The table lists the density and volume per atom of 10 crystals of the Cu3Au type, calculated with PBE in VASP 6.6.1. Unlike the other columns, the mean atomic mass comes from the formula alone.

| crystal | density (g/cm³) | volume per atom (Å³) | mean atomic mass (u) |
|---|---|---|---|
| Hf3Pd | 13.2 | 20.2 | 160 |
| NbSb3 | 7.9 | 24.1 | 115 |
| BiSe3 | 7.8 | 23.6 | 111 |
| SbSe3 | 6.7 | 22.3 | 90 |
| Cd3C | 8.0 | 18.2 | 87 |
| Ga3I | 5.2 | 26.8 | 84 |
| Pd3C | 10.1 | 13.6 | 83 |
| LuBe3 | 5.9 | 14.1 | 51 |
| CuS3 | 4.2 | 15.8 | 40 |
| B3I | 4.9 | 13.5 | 40 |

At 26.8 Å³, the volume per atom of Ga3I is the largest in the table. At 13.5 Å³, that of B3I is the smallest. As a rule, where the volume per atom is larger, the mean atomic mass is higher too. Ga3I and Hf3Pd run against this: Ga3I has the larger volume per atom (26.8 Å³ against 20.2 Å³), yet its mean atomic mass is lower (84 u against 160 u).